Below are the change in volume per atom, distance to the site's neighbours and density of states near the Fermi level of 16 point defects in crystals that contain tin. All values come from PBE calculations run in GPAW.

```
crystal	crystal structure	defect	change in volume (%)	mean distance to neighbours (Å)	DOS within 0.4 eV of the Fermi level (states/eV per atom)
Ge5Sn	I-4m2	In-doped, cell of 30 atoms	-0.1	2.621	0.14
Ge2Sn	P-3m1	P-doped, cell of 24 atoms	-0.1	2.529	0.14
Si5Ge3SnC3	P3m1	As-doped, cell of 36 atoms	-0.4	2.369	0.16
Si2Ge3Sn5	Cm	16.7% Al	0.0	2.597	0.16
Si5Ge2SnC4	P3m1	As-doped, cell of 36 atoms	4.6	2.397	0.18
SiGe3Sn2	P3m1	25% In	-0.2	2.679	0.19
SiGe2Sn3	P3m1	25% P	0.0	2.628	0.19
SiSn2C	P3m1	11.1% N	0.3	2.329	0.21
LiAuSn	P6_3/mmc	8.33% Cd	0.8	3.105	0.27
GeSn2C	P3m1	Bi-doped, cell of 36 atoms	2.3	2.855	0.27
Ir5Sn7	I4mm	14.3% Sb	0.4	3.021	0.29
Si3Ge4Sn3C2	Pmm2	25% As	1.0	2.570	0.30
Si2Ge5Sn	Cm	20% In	5.6	2.681	0.32
CuAg2Sn	P2_1/m	25% Pb, −1.2% biaxial strain in the (001) plane	13.5	3.204	0.33
AuSn4	Ccce	25% Ag	0.3	2.935	0.43
MnSn2	I4/mcm	12.5% Mo	1.2	2.835	0.64
```

Ranked by change in volume per atom, the crystals largely follow the same ranking in density of states near the Fermi level, but the match is not exact. As-doped Si5Ge2SnC4 is an exception to this: its change in volume per atom is larger than that of AuSn4 with 25% Ag (4.6 % against 0.3 %), yet its density of states near the Fermi level is lower (0.18 states/eV per atom against 0.43 states/eV per atom). Splitting the table, the 10 crystals that contain germanium give a mean density of states near the Fermi level of 0.21 states/eV per atom and the others a mean of 0.36 states/eV per atom.